Longitudinal speed of sound and shear modulus of crystals of four elements

Listed below are 11 crystals of four elements with their longitudinal speed of sound and shear modulus, as calculated with MACE-MPA-0 in MACE 0.3.16.

| crystal | structure | longitudinal speed of sound (km/s) | shear modulus (GPa) |
|---|---|---|---|
| YTiAl2O6 | P4/mmm | 8.517 | 105.8 |
| HfTiNb2N4 | P2/m | 7.065 | 117.6 |
| MgSiAsP | I2_12_12_1 | 6.187 | 26.9 |
| Ti2Co3PtIr2 | C2/m | 5.531 | 122.0 |
| Fe3Ni4Pd4Pt | Pmm2 | 5.300 | 83.5 |
| Zr2TeSO2 | P2_1 | 5.035 | 32.5 |
| Co3Pd3PtW | P-4m2 | 4.882 | 83.4 |
| AlGa3SbAs3 | Amm2 | 4.435 | 28.1 |
| Ga4In4Sb3As5 | P3m1 | 3.901 | 23.2 |
| GaIn3Sb3P | Pm | 3.696 | 19.5 |
| LaLuTl2S4 | C2/m | 3.125 | 21.6 |

No crystal in the table exceeded Ti2Co3PtIr2 in shear modulus, which came to 122.0 GPa, and none fell below GaIn3Sb3P, at 19.5 GPa. The table showed a tendency for crystals of higher shear modulus to have a higher longitudinal speed of sound.

Compared with MgSiAsP, Co3Pd3PtW had a higher shear modulus, 83.4 GPa against 26.9 GPa, but a lower longitudinal speed of sound, 4.882 km/s against 6.187 km/s, contrary to the tendency. A mean shear modulus of 115.1 GPa was found for the 3 crystals that contain titanium, compared with 39.8 GPa for the remainder.